**Crystals that contain gallium: volume per atom and minimum optical phonon frequency**

For 9 crystals that contain gallium, the table gives the volume per atom and minimum optical phonon frequency as PBEsol calculations in VASP yield them.

\begin{tabular}{lrr}
\hline
crystal & volume per atom (Å³) & min. optical phonon at Γ (cm⁻¹) \\
\hline
GaInSe3 (P6\_3/mmc) & 24.61 & -118 \\
Ga4InAs2P3 (R3m) & 22.15 & 43 \\
GaInSbN (R3m) & 21.44 & 57 \\
GaBSbN (Pmn2\_1) & 14.65 & 87 \\
YGaPb (half-Heusler) & 26.48 & 102 \\
AlGa3P4 (I-42m) & 20.19 & 105 \\
LuGaO3 (R-3) & 11.35 & 121 \\
GaF3 (R-3c) & 11.72 & 137 \\
Al2GaN3 (P-3m1) & 8.66 & 168 \\
\hline
\end{tabular}

Al2GaN3 has the highest minimum optical phonon frequency in the table, 168 cm⁻¹, and GaInSe3 the lowest, −118 cm⁻¹. As a rule, the crystals with the higher minimum optical phonon frequency show the smaller volume per atom.

One exception involves YGaPb and Ga4InAs2P3. Although YGaPb has the higher minimum optical phonon frequency, with 102 cm⁻¹ against 43 cm⁻¹, its volume per atom of 26.48 Å³ is larger than that of Ga4InAs2P3, 22.15 Å³. Of the crystals in the table, 3 contain indium. Their mean minimum optical phonon frequency is −6 cm⁻¹, against 120 cm⁻¹ for the remainder. In the phonon table, a negative frequency stands for an imaginary mode, and such a mode shows that the structure is not stable in this form.